evGW@r2SCAN calculations with VASP were performed for 11 crystals that contain sulfur, and the resulting band gaps are given in the table. Structural relaxation was performed separately, using PBEsol, before the properties were computed. Unlike the other quantities, the mean atomic mass is fixed by the chemical formula and requires no calculation.

| crystal | structure | mean atomic mass (u) | band gap (eV) |
|---|---|---|---|
| HgPbSeS | P3m1 | 129.7 | 1.05 |
| ZnHgSeS | P3m1 | 94.3 | 1.35 |
| Be2Cd3Se4S | I-4m2 | 70.3 | 2.37 |
| AgBiS2 | R3m | 95.2 | 2.44 |
| Al2Ag2SO3 | C2 | 43.7 | 2.59 |
| ZnCd3S4 | P-43m | 66.4 | 2.67 |
| Y2S3 | P-3m1 | 54.8 | 3.28 |
| AlAgS2 | I-42d | 49.7 | 3.53 |
| Zn3Be2Se4S | I-4m2 | 56.2 | 3.64 |
| Al2Ag2S3O | C2 | 47.7 | 3.71 |
| Mg3Be2Se4S | I-4m2 | 43.9 | 4.67 |

The band gaps range from 1.05 eV for HgPbSeS to 4.67 eV for Mg3Be2Se4S. In most cases, the band gap is smaller where the mean atomic mass is higher. An exception is provided by Zn3Be2Se4S and Al2Ag2SO3: Zn3Be2Se4S has the higher mean atomic mass (56.2 u against 43.7 u), yet its band gap is larger (3.64 eV against 2.59 eV). Although the mean atomic masses of Al2Ag2SO3 and Mg3Be2Se4S are almost equal, at 43.7 u and 43.9 u, their band gaps differ markedly, at 2.59 eV and 4.67 eV. The 3 crystals that contain beryllium show a mean band gap of 3.56 eV, compared with 2.58 eV for the remaining ones.